# Crystals of space group R-3: calculated lattice parameter a and band gap

We calculate the lattice parameter a and band gap of 7 crystals of space group R-3 with PBE+U, using SIESTA 5.4.2, and collect the results in the table below. Unlike the other columns, the mean atomic mass comes from the chemical formula, not from a calculation.

```
crystal     a (Å)  mean atomic mass (u)  band gap (eV)
TiRuO3     5.3616                 39.39            0.4
Li2TaNbO6  5.2313                 38.37            2.7
MnCoO3     5.0185                 32.37            0.0
MgGeO3     5.0603                 28.99            3.2
Li2NbVO6   5.1648                 25.37            1.5
MgTiO3     5.1420                 24.03            3.7
Li8TiO6    5.4418                 13.29            3.6
```

Of all entries, MgTiO3 shows the largest band gap (3.7 eV) and MnCoO3 the smallest (0.0 eV). You can see a tendency for the band gap to be smaller where the mean atomic mass is higher. The tendency breaks for TiRuO3 and MnCoO3. With 39.39 u against 32.37 u, the mean atomic mass of TiRuO3 is higher, yet its band gap (0.4 eV) is larger than that of MnCoO3 (0.0 eV).